## Computed volume per atom and formation energy for crystals that contain niobium

This table covers 9 crystals that contain niobium. For each it gives volume per atom and formation energy, as calculated with PBEsol using GPAW.

```
crystal         structure  volume per atom (Å³)  formation energy (eV/atom)
Nb2WMo2              C2/m                16.132                      -0.077
NbMoAs2             P-6m2                16.321                      -0.134
TaNb3Ge4Bi2Sb2       I4mm                19.252                      -0.275
Nb2GeS               Imm2                16.141                      -0.790
Ta2Nb2CN3          I4/mmm                10.600                      -1.035
Nb2SeCO2             P2_1                15.122                      -1.151
Zr2Nb3CN4            Immm                11.088                      -1.340
NbBiO4              P-4m2                12.227                      -1.952
KBaZrNbO6           F-43m                13.650                      -3.011
```

Of these crystals, TaNb3Ge4Bi2Sb2 has the largest volume per atom, at 19.252 Å³. Ta2Nb2CN3 has the smallest volume per atom, at 10.600 Å³. Most pairs of crystals follow one pattern. The one with the larger volume per atom also has the higher formation energy. Not every pair fits. For KBaZrNbO6 the volume per atom is 13.650 Å³, for Ta2Nb2CN3 it is 10.600 Å³, so KBaZrNbO6 has the larger volume per atom. Its formation energy, -3.011 eV/atom, is still lower than that of Ta2Nb2CN3, -1.035 eV/atom. TaNb3Ge4Bi2Sb2 against Nb2WMo2 is a further exception. For TaNb3Ge4Bi2Sb2 the volume per atom is 19.252 Å³, for Nb2WMo2 it is 16.132 Å³, so TaNb3Ge4Bi2Sb2 has the larger volume per atom. The formation energy of TaNb3Ge4Bi2Sb2 is -0.275 eV/atom, which is lower than -0.077 eV/atom. The table can be split by whether the crystals contain carbon. The 3 that do have a mean volume per atom of 12.270 Å³. The others have a mean of 15.620 Å³.